Here you find 11 films with (100) faces that contain oxygen, each with its ionisation energy, mean nearest-neighbour distance and surface energy. These numbers come from PBEsol calculations run in VASP 6.6.1.

\begin{tabular}{lrrrrr}
\hline
crystal & crystal structure & film & ionisation energy (eV) & mean nearest-neighbour distance (Å) & surface energy (J/m²) \\
\hline
LiCuO2(100) & C2/m & 12.5 Å & 6.039 & 1.8920 & 0.3 \\
RbO(100) & Immm & 8.3 Å & 1.918 & 2.1054 & 0.4 \\
TiO2(100) & I4\_1/amd & 3.8 Å & 7.430 & 1.8334 & 0.6 \\
TiGeO4(100) & I-4m2 & 3.7 Å & 8.181 & 1.8271 & 0.7 \\
TaVO4(100) & I-4m2 & 3.9 Å & 4.611 & 1.8932 & 0.7 \\
CaTiO3(100) & Pnma & 8.2 Å & 6.304 & 1.9563 & 1.1 \\
LaScO3(100) & Pnma & 11.5 Å & 5.637 & 2.1142 & 1.1 \\
ZnSiO3(100) & C2/m & 17.6 Å & 6.318 & 1.8004 & 1.7 \\
MgZnO2(100) & Pmmn & 6.0 Å & 4.912 & 1.9626 & 1.9 \\
SiO2(100) & P4\_32\_12 & 10.1 Å & 6.896 & 1.5846 & 2.0 \\
Mg4ZnO5(100) & C2/m & 4.3 Å & 4.379 & 1.8601 & 3.1 \\
\hline
\end{tabular}

On the whole, a larger mean nearest-neighbour distance tends to come with a lower ionisation energy. This does not hold for CaTiO3(100) and Mg4ZnO5(100). The mean nearest-neighbour distance of CaTiO3(100) is larger (1.9563 Å against 1.8601 Å), but its ionisation energy of 6.304 eV is higher than the 4.379 eV of Mg4ZnO5(100). TiO2(100) and ZnSiO3(100) form a further exception: TiO2(100) has the larger mean nearest-neighbour distance of the two (1.8334 Å against 1.8004 Å), but its ionisation energy is higher than that of ZnSiO3(100) (7.430 eV against 6.318 eV).